## Mean nearest-neighbour distance and surface energy in a set of films that contain copper

Using UPET 0.3.1 at the PET-OMat-S level, I obtained the mean nearest-neighbour distance and surface energy for 14 films that contain copper, as tabulated below.

```
crystal        crystal structure    film  mean nearest-neighbour distance (Å)  surface energy (J/m²)
Ni2Cu3(001)                 C2/m  11.8 Å                                2.461                    2.4
Ni2Cu(100)                I4/mmm   3.7 Å                                2.384                    2.2
CoCu(11-20)              WC type   3.7 Å                                2.354                    2.0
AlCu3Pt4(100)             I4/mmm   5.9 Å                                2.592                    1.8
Al2NiCu(010)                  Cm   4.4 Å                                2.464                    1.7
CoCuSi2(010)              Pmn2_1  15.6 Å                                2.311                    1.6
ScCu3(100)                I4/mmm   5.9 Å                                2.630                    1.4
AlCoCu(110)         half-Heusler   7.7 Å                                2.378                    0.6
InCuO2(11-20)               P3m1   3.4 Å                                1.967                    0.4
GaCuS2(110)                I-42d   5.6 Å                                2.248                    0.4
CuSbS2(100)                 Pnma   6.0 Å                                2.379                    0.4
AlCuTe2(110)               I-42d   4.3 Å                                2.556                    0.3
Cu2SnTe3(010)               Imm2  19.3 Å                                2.606                    0.3
Cu2GeSe3(100)               Imm2   4.0 Å                                2.349                    0.3
```

Sorting the crystals by mean nearest-neighbour distance reveals no clear pattern in the surface energy. I find the largest mean nearest-neighbour distance for ScCu3(100) and the smallest for InCuO2(11-20), at 2.630 Å and 1.967 Å respectively.